Table of surface energy, density of states near the Fermi level and work function for films with (001) faces

This table collects calculated values of surface energy, density of states near the Fermi level and work function for 7 films with (001) faces. The calculations used PBEsol as implemented in VASP 6.6.1.

```
crystal       crystal structure    film  surface energy (J/m²)  DOS within 0.2 eV of the Fermi level (states/eV per atom)  work function (eV)
NiRuGe2(001)               P2_1   9.5 Å                   2.15                                                       0.60                4.57
Ti3CN2(001)                Immm  13.5 Å                   2.91                                                       0.39                3.00
K(001)                      bcc  13.0 Å                   0.12                                                       0.79                2.17
Ti2WSi6(001)               C222  12.9 Å                   2.22                                                       0.61                3.81
Al3Cu2(001)                Immm   6.9 Å                   1.02                                                       0.29                3.99
YP(001)               rock salt   5.6 Å                   0.85                                                       0.04                3.80
Nb2W5(001)                 C2/m  15.7 Å                   3.70                                                       0.67                3.96
```

Within this set, knowing the work function of a crystal says little about its density of states near the Fermi level. Al3Cu2(001) and Nb2W5(001) match closely in work function, at 3.99 eV and 3.96 eV respectively. Their densities of states near the Fermi level, 0.29 states/eV per atom and 0.67 states/eV per atom, do not.